**Ionisation energy, band gap and electron affinity of films that contain calcium**

Each of the 9 films that contain calcium in the table has its ionisation energy, band gap and electron affinity listed, as calculated with r2SCAN in VASP. The geometries were taken from an earlier relaxation with PBEsol.

```
crystal         crystal structure                    film  ionisation energy (eV)  band gap (eV)  electron affinity (eV)
CaSe(001)               rock salt                   8.8 Å                    4.96            2.7                     2.3
Ca2OsH6(111)                Fm-3m                   8.3 Å                    3.90            3.1                     0.8
CaLiP(10-10)                P-62m                   6.0 Å                    3.12            1.0                     2.1
CaSb2O6(11-20)              P-31m                   7.9 Å                    7.50            2.2                     5.3
CaTe(001)               rock salt                  15.7 Å                    4.82            2.0                     2.8
CaPb2Sb2(0001)                  –  8 Å, Pb at the surface                    3.22            0.2                     3.1
SrCa4S5(11-20)               R-3m                   6.1 Å                    4.12            1.9                     2.2
SrCaPBr(110)                    –  9 Å, Ca at the surface                    3.39            0.9                     2.5
CaCl2(311)               fluorite                  10.0 Å                    8.34            5.8                     2.5
```

For the ionisation energy, the two ends of the table are CaLiP(10-10) at 3.12 eV and CaCl2(311) at 8.34 eV. There is a tendency for the ionisation energy to be higher in crystals whose band gap is larger. An exception appears with Ca2OsH6(111) (band gap 3.1 eV, ionisation energy 3.90 eV) and CaSb2O6(11-20) (band gap 2.2 eV, ionisation energy 7.50 eV): the crystal with the larger band gap, Ca2OsH6(111), has the lower ionisation energy.